Computed ionisation energy and band gap for films with (111) faces

For 9 films with (111) faces, the ionisation energy and band gap were computed with LDA in CP2K 2026.2, and the results appear in the table.

```
crystal        crystal structure                    film  ionisation energy (eV)  band gap (eV)
CaCl2(111)              fluorite                   7.6 Å                    7.55           5.05
Ge(111)                  diamond        16.4 Å, H-capped                    3.90           0.47
Si(111)                  diamond        18.8 Å, H-capped                    4.64           0.77
Ca3Br2F4(111)                  –  9 Å, Br at the surface                    8.05           4.30
Ag2O(111)                  Pn-3m                  10.9 Å                    5.38           0.38
Mg2C(111)           antifluorite                  18.8 Å                    2.85           1.18
Na2Te(111)          antifluorite                   4.1 Å                    4.51           2.22
CaF2(111)                      –   9 Å, F at the surface                    8.26           6.78
Ca3Cl2F4(111)                  –  9 Å, Cl at the surface                    9.05           5.54
```

Crystals with a higher ionisation energy mostly had a larger band gap as well. One exception was Ag2O(111) compared with Mg2C(111). Its ionisation energy was higher, at 5.38 eV versus 2.85 eV, but its band gap, at 0.38 eV, was smaller than the 1.18 eV of Mg2C(111). Among these crystals, Ca3Cl2F4(111) had the highest ionisation energy, at 9.05 eV, and Mg2C(111) the lowest, at 2.85 eV.